**Crystals that contain cobalt: minimum direct gaps**

The table lists the minimum direct gaps of 7 crystals that contain cobalt, calculated with PBEsol in GPAW 26.7.0. Structures had been relaxed with r2SCAN before these calculations. Mean atomic mass is derived from composition and is not a calculated result.

```
crystal	mean atomic mass (u)	minimum direct gap (eV)
CoSb3 (Im-3)	106	0.209
TiCoBi (half-Heusler)	105	1.615
ZrCoSb (half-Heusler)	91	1.759
TiCoSb (half-Heusler)	76	1.762
AlCoBi2O6 (R3)	60	0.736
CaCo2O4 (spinel)	32	0.960
CaCo2O4 (Pnma)	32	0.382
```

The largest minimum direct gap belongs to TiCoSb (1.762 eV), the smallest minimum direct gap to CoSb3 (0.209 eV). The minimum direct gap and the mean atomic mass show no clear relation in this table. Crystals that contain oxygen (3 in the table) average 0.693 eV in minimum direct gap, the remaining ones 1.336 eV.